Each row of the table is one of 6 point defects in crystals that contain indium, and the columns give the maximum atomic spin moment, gap between filled and empty levels and distance to the site's neighbours. These values were obtained by calculation with PBE in the unnamed plane-wave code.

| crystal | crystal structure | defect | max. spin moment of an atom (μB) | gap between filled and empty levels (eV) | mean distance to neighbours (Å) |
|---|---|---|---|---|---|
| Al2Ga3InN6 | Cm | 16.7% Mn | 3.090 | 0.27 | 2.00 |
| YSc2Al2InN6 | P1 | 8.33% C | 0.348 | 0.38 | 2.16 |
| Al2GaInO6 | Cm | Zn-doped, cell of 30 atoms | 0.126 | 0.00 | 2.19 |
| ScInSi2O7 | C2 | Zn-doped, cell of 44 atoms | 0.111 | 0.00 | 2.20 |
| Cs6InAs3 | P2_1/m | Hg-doped, cell of 40 atoms | 0.146 | 0.11 | 2.71 |
| Ba2YInTe5 | Cmc2_1 | Sb-doped, cell of 36 atoms | 0.305 | 0.12 | 3.09 |

A crystal with a larger maximum atomic spin moment will, more often than not, also have a larger gap between filled and empty levels. Not every pair follows this rule. Al2Ga3InN6 with 16.7% Mn has a larger maximum atomic spin moment than YSc2Al2InN6 with 8.33% C (3.090 μB against 0.348 μB), yet its gap between filled and empty levels is smaller: 0.27 eV against 0.38 eV. Group the crystals by whether they contain aluminium. The 3 that do have a mean gap between filled and empty levels of 0.22 eV, the others one of 0.08 eV.